## Calculated electron affinity and ionisation energy for sheets that contain antimony

For 7 sheets that contain antimony we calculated the electron affinity and ionisation energy with r2SCAN in VASP 6.6.1, and the table collects the results. Before any of this, the structures had already been relaxed with r2SCAN+rVV10.

| crystal | form | electron affinity (eV) | ionisation energy (eV) |
|---|---|---|---|
| CoSbS3 | single layer | 5.1 | 5.21 |
| PbSb2Te4 | 2 layers | 4.2 | 4.89 |
| GeSnSb4Te8 | 2 layers | 4.2 | 4.70 |
| SnBiSbTe4 | 2 layers | 4.3 | 4.89 |
| Sb4Te3Se3 | 2 layers | 4.7 | 5.04 |
| Ge2Sb2Se5 | 2 layers | 4.6 | 5.01 |
| SnSb2Te4 | 2 layers | 4.2 | 4.75 |

If you scan the ionisation energy column, the top value belongs to CoSbS3 with 5.21 eV and the bottom value to GeSnSb4Te8 with 4.70 eV. If you sort by electron affinity, the ionisation energy tends to climb along with it. It is a tendency, not a strict rule. Group the crystals into those that contain tin, 3 of them, and the others. The mean ionisation energy is 4.78 eV for the first group and 5.04 eV for the second.